Calculated distance to the site's neighbours and change in volume per atom of point defects in crystals that contain aluminium

The table below lists the distance to the site's neighbours and change in volume per atom of 15 point defects in crystals that contain aluminium. All values were calculated with PBEsol in Quantum ESPRESSO 7.5.

| crystal | crystal structure | defect | mean distance to neighbours (Å) | change in volume (%) |
|---|---|---|---|---|
| AlNi | Cmmm | 25% Pd, −2% biaxial strain in the (110) plane | 2.50 | 3.3 |
| AlIn3As4 | R3m | 6.25% Si | 2.52 | -0.3 |
| LaAl2Ru2B | P4/mmm | Pt-doped, cell of 24 atoms | 2.13 | 0.3 |
| AlGaInAs3 | P3m1 | 11.1% Si | 2.44 | 0.4 |
| Sc2Al2InN5 | R-3m | 25% Zr | 2.27 | 0.8 |
| GaAl3N4 | P3m1 | 6.25% C, +3% biaxial strain in the (0001) plane | 1.97 | 0.2 |
| Sc4AlN5 | Immm | 10% Ge | 2.56 | 11.8 |
| V2AlO4 | Imma | Mn-doped, cell of 28 atoms | 2.09 | 0.4 |
| Y2Sc3Al2N7 | R3m | 14.3% Si | 2.82 | 9.0 |
| VAlC2 | P6_3mc | Pb-doped, cell of 32 atoms | 2.21 | 2.7 |
| Al7InN8 | P3m1 | 3.57% Cd | 2.16 | 1.3 |
| AlIn2N3 | P3m1 | Pb-doped, cell of 36 atoms | 2.36 | 2.9 |
| MnAl6 | Cmcm | Co-doped, cell of 28 atoms | 2.53 | -0.6 |
| AlCu2Ag2 | R3m | 25% Si | 2.71 | -0.6 |
| LiAl2AgPd4 | R-3m | 25% Cd | 2.87 | 2.8 |

Between the change in volume per atom and the distance to the site's neighbours, no consistent trend can be seen here.